Table of band gaps for crystals that contain indium

We calculated the band gaps of 15 crystals that contain indium with LDA in VASP. The table reports the results. Before these calculations, the structures were relaxed with PBE. Unlike the other columns, the mean atomic mass requires no calculation beyond the formula. Such calculations cannot establish that all of these crystals can be made. Some of them have only been described on paper.

```
crystal               band gap (eV)  mean atomic mass (u)
LaInPb (I4_1md)               0.000                 153.6
InCuO2 (P4mm)                 0.000                  52.6
Y3In2N5 (Immm)                1.373                  56.6
KIn2AgTe4 (I-4)               0.311                 110.9
YScAlInN4 (Pmm2)              1.286                  41.5
InNiCu (P3m1)                 0.000                  79.0
AlIn5N6 (P31m)                0.198                  57.1
In2SbP (P-4m2)                0.000                  95.6
AlIn2As3 (P3m1)               0.000                  80.2
Zn4GaInO7 (P6_3/mmc)          0.886                  42.9
Y2GaInO6 (P-6m2)              2.076                  45.8
In3Cu2Au4Pd3 (P3m1)           0.000                 131.6
Al2GaInO6 (P-6m2)             1.813                  33.5
Sc3AlInN5 (R3m)               0.796                  34.7
InCuO2 (Pna2_1)               0.427                  52.6
```

Where the band gap is larger, the mean atomic mass is usually lower. KIn2AgTe4 and InCuO2 (P4mm) form an exception. The band gap of KIn2AgTe4 (0.311 eV) is larger than that of InCuO2 (P4mm) (0.000 eV). Even so, the mean atomic mass of KIn2AgTe4 (110.9 u) is higher than that of InCuO2 (P4mm) (52.6 u). The tendency also fails for Y3In2N5 and Sc3AlInN5. The band gap is larger for Y3In2N5 (1.373 eV) than for Sc3AlInN5 (0.796 eV). The mean atomic mass, by contrast, is higher for Y3In2N5 (56.6 u) than for Sc3AlInN5 (34.7 u).